**The maximum gap near the Fermi level, outward shift of the neighbours and defect formation energy of point defects in crystals that contain indium from calculation**

Calculated values of maximum gap near the Fermi level, outward shift of the neighbours and defect formation energy for 11 point defects in crystals that contain indium are collected in the table. All calculations used PBEsol and were run in VASP 6.6.1.

```
crystal	crystal structure	defect	max. gap near the Fermi level (eV)	mean outward shift of neighbours (Å)	defect formation energy (eV)
AlInO3	P6_3/mmc	Al-on-In antisite, cell of 30 atoms	2.189	-0.188	-3.20
In2SiGeO7	Cm	Si-on-In antisite, cell of 33 atoms	2.080	-0.325	-0.81
ScAlInN3	P3m1	Sc-on-Al antisite, −1.5% biaxial strain in the (0001) plane, cell of 24 atoms	1.230	0.072	-1.13
ScInN2	P3m1	Sc-on-In antisite (site 1 of 3), cell of 36 atoms	1.159	-0.042	-4.22
AlGa2InP4	Amm2	In-on-Al antisite, cell of 32 atoms	1.158	0.130	0.73
ZnIn2O4	spinel	In vacancy, cell of 27 atoms	1.067	0.178	8.13
Al3In3AsP5	P3m1	In-on-Al antisite (site 3 of 3), cell of 36 atoms	0.811	0.140	0.54
ZnIn2Se4	I-4	In-on-Zn antisite, cell of 35 atoms	0.810	0.167	0.97
InAlSb2	P-4m2	In-on-Al antisite, +1% biaxial strain in the (001) plane, cell of 32 atoms	0.427	0.121	0.05
Sc3InN4	R-3m	N vacancy (next to 3 In and 3 Sc), cell of 31 atoms	0.423	0.034	2.04
GaInN2	P3m1	N vacancy (site 3 of 6), cell of 35 atoms	0.402	0.014	3.28
```

Ordered by defect formation energy, the crystals fall roughly into the reverse order of maximum gap near the Fermi level. One departure from this trend concerns the In vacancy in ZnIn2O4 and the In-on-Al antisite in InAlSb2. Although the defect formation energy of the In vacancy in ZnIn2O4 is higher (8.13 eV versus 0.05 eV), its maximum gap near the Fermi level is larger (1.067 eV versus 0.427 eV). The 3 crystals that contain oxygen have a mean maximum gap near the Fermi level of 1.779 eV, the others one of 0.802 eV. The defects are neutral, and their energies refer to atoms exchanged with the pure elements.